This table holds calculated values for 8 sheets that contain magnesium. It gives their ionisation energy and energy above the bulk. PBE+D3(BJ) in the unnamed code was used.

| crystal | form | ionisation energy (eV) | energy above the bulk (J/m²) |
|---|---|---|---|
| MgCl2 | 2 layers | 8.2 | 0.20 |
| MgSn2O3 | single layer | 4.8 | 0.36 |
| MgAl2H8 | 3 layers | 7.7 | 0.39 |
| MgSbSe3 | 2 layers | 5.9 | 0.37 |
| MgZnH4O4 | 2 layers | 3.8 | 0.60 |
| MgCdI4 | 2 layers | 6.2 | 0.23 |
| MgCdCl4 | 5 layers | 7.9 | 0.20 |
| MgAu2SiS4 | 2 layers | 5.3 | 0.48 |

Crystals with a higher ionisation energy mostly have a lower energy above the bulk. The tendency does not hold for MgAl2H8 and MgSn2O3. The ionisation energy of MgAl2H8 is higher (7.7 eV, against 4.8 eV for MgSn2O3). Its energy above the bulk is higher (0.39 J/m², against 0.36 J/m²).